# Maximum shift of a host atom, outward shift of the neighbours and maximum gap near the Fermi level for phosphorus vacancies in crystals that contain phosphorus

We calculated maximum shift of a host atom, outward shift of the neighbours and maximum gap near the Fermi level for 10 phosphorus vacancies in crystals that contain phosphorus. The method was PBEsol. The program was GPAW. The results are listed below.

| crystal | crystal structure | defect | max. shift of a host atom (Å) | mean outward shift of neighbours (Å) | max. gap near the Fermi level (eV) |
|---|---|---|---|---|---|
| NaZnP | P4/nmm | P vacancy, cell of 23 atoms | 0.115 | -0.110 | 0.263 |
| FePO3 | R3m | P vacancy, cell of 39 atoms | 0.566 | 0.188 | 0.396 |
| AlIn2As2P | Imm2 | P vacancy, cell of 29 atoms | 0.517 | -0.100 | 0.435 |
| SiP | – | P vacancy (site 3 of 3), sheet, cell of 35 atoms | 0.427 | -0.169 | 0.457 |
| In2AsP | P-4m2 | P vacancy, cell of 31 atoms | 0.289 | -0.267 | 0.467 |
| Li4PH | C2/c | P vacancy, cell of 23 atoms | 0.222 | 0.018 | 0.521 |
| AsP | – | P vacancy (site 2 of 3), sheet, cell of 35 atoms | 1.612 | -0.414 | 0.544 |
| Al2AsP | P-4m2 | P vacancy (site 1 of 2), cell of 23 atoms | 0.839 | -0.107 | 0.647 |
| InP | zinc blende | P vacancy, cell of 31 atoms | 0.253 | -0.253 | 0.751 |
| Sr3P4 | Fdd2 | P vacancy (7-fold site), cell of 27 atoms | 0.197 | -0.088 | 0.787 |

The maximum gap near the Fermi level does not follow the outward shift of the neighbours in any clear way here. The maximum gap near the Fermi level ranges from 0.263 eV for the P vacancy in NaZnP to 0.787 eV for the P vacancy in Sr3P4.